For 14 crystals of space group Pm-3m, the table gives mean nearest-neighbour distance and density. The values come from PET-OMat-S+D3(BJ) calculations that I run in UPET. The mean atomic mass is taken from the formula, not from the calculations.

```json
[
  {"crystal": "CsRb3H4", "mean nearest-neighbour distance (Å)": 3.027, "density (g/cm³)": 2.9, "mean atomic mass (u)": 49},
  {"crystal": "Sr3PCl3", "mean nearest-neighbour distance (Å)": 2.992, "density (g/cm³)": 3.1, "mean atomic mass (u)": 57},
  {"crystal": "Ca3AsCl3", "mean nearest-neighbour distance (Å)": 2.852, "density (g/cm³)": 2.7, "mean atomic mass (u)": 43},
  {"crystal": "Sr3NCl3", "mean nearest-neighbour distance (Å)": 2.846, "density (g/cm³)": 3.4, "mean atomic mass (u)": 55},
  {"crystal": "Ca3PCl3", "mean nearest-neighbour distance (Å)": 2.818, "density (g/cm³)": 2.4, "mean atomic mass (u)": 37},
  {"crystal": "Ba3SrO4", "mean nearest-neighbour distance (Å)": 2.741, "density (g/cm³)": 5.7, "mean atomic mass (u)": 70},
  {"crystal": "Li4Br3Cl", "mean nearest-neighbour distance (Å)": 2.650, "density (g/cm³)": 3.4, "mean atomic mass (u)": 38},
  {"crystal": "Ca3SbN", "mean nearest-neighbour distance (Å)": 2.601, "density (g/cm³)": 3.8, "mean atomic mass (u)": 51},
  {"crystal": "Li4BrCl3", "mean nearest-neighbour distance (Å)": 2.564, "density (g/cm³)": 2.6, "mean atomic mass (u)": 27},
  {"crystal": "Ca3AsN", "mean nearest-neighbour distance (Å)": 2.547, "density (g/cm³)": 3.3, "mean atomic mass (u)": 42},
  {"crystal": "Na3LiF4", "mean nearest-neighbour distance (Å)": 2.255, "density (g/cm³)": 2.7, "mean atomic mass (u)": 19},
  {"crystal": "Mg3ZnO4", "mean nearest-neighbour distance (Å)": 2.118, "density (g/cm³)": 4.4, "mean atomic mass (u)": 25},
  {"crystal": "NaLi3F4", "mean nearest-neighbour distance (Å)": 2.108, "density (g/cm³)": 2.7, "mean atomic mass (u)": 15},
  {"crystal": "CaB6", "mean nearest-neighbour distance (Å)": 1.848, "density (g/cm³)": 2.5, "mean atomic mass (u)": 15}
]
```

I see a tendency for the mean atomic mass to be higher in crystals whose mean nearest-neighbour distance is larger. Compare CsRb3H4 with Ba3SrO4. The mean nearest-neighbour distance is 3.027 Å for CsRb3H4 and 2.741 Å for Ba3SrO4. The mean atomic mass is 49 u and 70 u. So CsRb3H4 has the larger mean nearest-neighbour distance and yet the lower mean atomic mass.